**Point defects in crystals that contain magnesium, calculated maximum gap near the Fermi level and maximum atomic spin moment**

The table lists 8 point defects in crystals that contain magnesium with their maximum gap near the Fermi level and maximum atomic spin moment, calculated with HSE06+D3(BJ) in VASP 6.6.1. Prior to these calculations, all structures had been relaxed with PBE.

```
crystal   crystal structure                        defect  max. gap near the Fermi level (eV)  max. spin moment of an atom (μB)
MgSnP2                 P3m1     O-doped, cell of 36 atoms                               0.733                             0.060
MgZnSe2                P3m1    Sb-doped, cell of 32 atoms                               0.952                             0.344
MgAlGaO4                R3m                         25% N                               1.133                             0.718
MgTe            zinc blende                       3.7% Sb                               1.221                             0.258
Mg3Se2S                P3m1    Sb-doped, cell of 24 atoms                               1.753                             0.342
MgZnCl4                   –               16.7% Cu, sheet                               3.224                             0.682
MgSiN2               Pna2_1                         25% B                               4.282                             0.313
Mg3ZnO4                R-3m  Zn vacancy, cell of 31 atoms                               4.546                             0.253
```

Maximum atomic spin moment: maximum for MgAlGaO4 with 25% N (0.718 μB), minimum for O-doped MgSnP2 (0.060 μB). Sorting by the maximum atomic spin moment gives no clear ordering of the maximum gap near the Fermi level. MgTe with 3.7% Sb and the Zn vacancy in Mg3ZnO4 have nearly the same maximum atomic spin moment (0.258 μB and 0.253 μB) but clearly different maximum gaps near the Fermi level (1.221 eV and 4.546 eV).